Density, volume per atom, formation energy and density of states near the Fermi level in crystals that contain ruthenium, calculated values

The table lists density, volume per atom, formation energy and density of states near the Fermi level for 13 crystals that contain ruthenium. All values were calculated with PBE in Quantum ESPRESSO.

```
crystal            density (g/cm³)  volume per atom (Å³)  formation energy (eV/atom)  DOS within 0.2 eV of the Fermi level (states/eV per atom)
TaNbRu2 (P4/mmm)             12.28                  16.1                       -0.28                                                        0.9
CoPdRuSi6 (P3m1)              5.47                  14.7                       -0.31                                                        0.3
IrRu (WC type)               17.26                  14.1                       -0.02                                                        0.9
IrRu4 (I4/mmm)               14.19                  14.0                        0.05                                                        1.0
ZrRu3C (Pm-3m)                9.88                  13.7                       -0.35                                                        0.3
BaSrRu2O6 (Amm2)              6.68                  13.0                       -1.70                                                        0.6
Al2NiRu (P4/mmm)              6.88                  12.9                       -0.69                                                        0.4
ZrRu3B2 (P6/mmm)              9.06                  12.7                       -0.46                                                        0.8
Al4CoNiRu2 (R-3m)             6.99                  12.7                       -0.66                                                        0.2
RuBiO3 (R3c)                  9.64                  12.3                       -0.90                                                        0.7
Ni2CuRu (P-6m2)               9.74                  12.0                        0.10                                                        1.1
Ti2RuBiO6 (R3)                7.10                  11.7                       -1.88                                                        0.4
RuMoN2 (P-3m1)                9.38                  10.0                        0.12                                                        0.9
```

A higher density mostly goes with a higher density of states near the Fermi level in this table. Compare ZrRu3C with ZrRu3B2. ZrRu3C has the higher density (9.88 g/cm³ against 9.06 g/cm³), but its density of states near the Fermi level is lower (0.3 states/eV per atom against 0.8 states/eV per atom).